# Calculated work function, energy above the bulk and density of states near the Fermi level for sheets that contain nickel

Each of the 10 sheets that contain nickel in the table was calculated with PBE+D3(BJ) in VASP 6.6.1, and the columns give the work function, energy above the bulk and density of states near the Fermi level that came out.

```
crystal,form,work function (eV),energy above the bulk (J/m²),DOS within 0.2 eV of the Fermi level (states/eV per atom)
NiSe,3 layers,4.8,0.894,1.25
NiTe,2 layers,4.5,0.857,0.73
Ni3CuI8,2 layers,5.2,0.320,0.49
CoNiO4,3 layers,7.7,0.356,0.46
CrNiO4,2 layers,7.3,0.341,0.44
NiPSeS2,single layer,5.0,0.374,0.35
NiPS3,2 layers,5.2,0.391,0.26
NiBBiN,2 layers,3.5,0.890,0.23
Nb2NiS5,single layer,5.6,0.465,0.23
Ta2NiSe5,2 layers,4.9,0.512,0.20
```

If you compare two crystals from the table, the one with the higher energy above the bulk usually has the smaller work function. An example that breaks the trend is CoNiO4, which has a higher energy above the bulk than Ni3CuI8 (0.356 J/m² and 0.320 J/m²) but a work function that is larger (7.7 eV and 5.2 eV). Another exception appears when Nb2NiS5 is compared with NiPSeS2. Although Nb2NiS5 has the higher energy above the bulk of the two (0.465 J/m² versus 0.374 J/m²), its work function of 5.6 eV is larger than the value of 5.0 eV found for NiPSeS2. The highest energy above the bulk belongs to NiSe (0.894 J/m²), the lowest energy above the bulk to Ni3CuI8 (0.320 J/m²).